## Densities of crystals of space group Fddd

Here we list 9 crystals of space group Fddd together with their densities. The values are results of PBEsol calculations that we run in the unnamed plane-wave code. Unlike the other values, the mean atomic mass follows directly from the formula.

| crystal | density (g/cm³) | mean atomic mass (u) |
|---|---|---|
| Sb | 7.18 | 122 |
| Ge2Sn | 6.91 | 88 |
| WSi2 | 9.97 | 80 |
| TiGe2 | 6.90 | 64 |
| Al2Ru | 6.26 | 52 |
| ZrSi2 | 5.04 | 49 |
| VSi2 | 4.76 | 36 |
| S | 2.04 | 32 |
| TiC2 | 4.71 | 24 |

Of all crystals in the table, WSi2 has the highest density (9.97 g/cm³) and S the lowest (2.04 g/cm³). As a rule, where the density is higher, the mean atomic mass is higher too. Compare WSi2 with Sb: WSi2 has the higher density, 9.97 g/cm³ against 7.18 g/cm³, while its mean atomic mass of 80 u is lower than the 122 u of Sb. Sb is less dense than WSi2 even though its atoms are heavier. The reason is that they take up more room: 28.1 Å³ per atom against 13.3 Å³.